# Formation energy and volume per atom of crystals that contain antimony

Here we look at 18 crystals that contain antimony. Their formation energy and volume per atom were calculated in VASP 6.6.1 with optB86b-vdW, and the table below shows the results. The column with the mean atomic mass is derived from the formula and does not come from the calculations.

| crystal | structure | mean atomic mass (u) | formation energy (eV/atom) | volume per atom (Å³) |
|---|---|---|---|---|
| BiSb | R3m | 165.37 | -0.003 | 33.419 |
| SnBiSbTe4 | R3m | 137.12 | -0.222 | 33.235 |
| InSb | R-3m | 118.29 | 0.012 | 28.380 |
| SbAsTe3 | C2/m | 115.90 | -0.055 | 30.534 |
| AlGaInBiSb4 | I-4 | 113.44 | 0.057 | 34.405 |
| GeSb2Te2Se2 | R3m | 104.18 | -0.179 | 28.416 |
| GeSb2Te2Se2 | I-4m2 | 104.18 | -0.069 | 29.538 |
| AlGaIn2Sb4 | I-42m | 101.67 | -0.087 | 32.419 |
| Sb4Te3S3 | C2/m | 96.60 | -0.203 | 29.126 |
| GaInSbAs | R3m | 95.31 | -0.079 | 29.347 |
| NbCd2SbAs4 | Pmm2 | 92.40 | 0.099 | 28.532 |
| GeSb2Se4 | R3m | 90.29 | -0.263 | 25.933 |
| AlInSbP | P3m1 | 73.63 | -0.137 | 27.439 |
| AlGaSbAs | R3m | 73.35 | -0.212 | 26.535 |
| GaBSbAs | R3m | 69.30 | 0.076 | 20.752 |
| Ga6SbAs3P2 | P3m1 | 68.90 | -0.264 | 23.243 |
| Al2Ga2Sb2PN | P2 | 60.24 | -0.172 | 21.490 |
| AlBSbP | P3m1 | 47.63 | -0.091 | 19.645 |

Of all the crystals here, AlGaInBiSb4 has the largest volume per atom (34.405 Å³), while AlBSbP has the smallest (19.645 Å³). As a rule, though not without exceptions, the crystals whose volume per atom is larger are also those whose mean atomic mass is higher. Contrary to this tendency, AlGaIn2Sb4 has a larger volume per atom than InSb (32.419 Å³ against 28.380 Å³), while its mean atomic mass is lower (101.67 u against 118.29 u). Averaged over the 3 crystals that contain bismuth, the volume per atom comes to 33.686 Å³, compared with 26.755 Å³ for the rest of the table.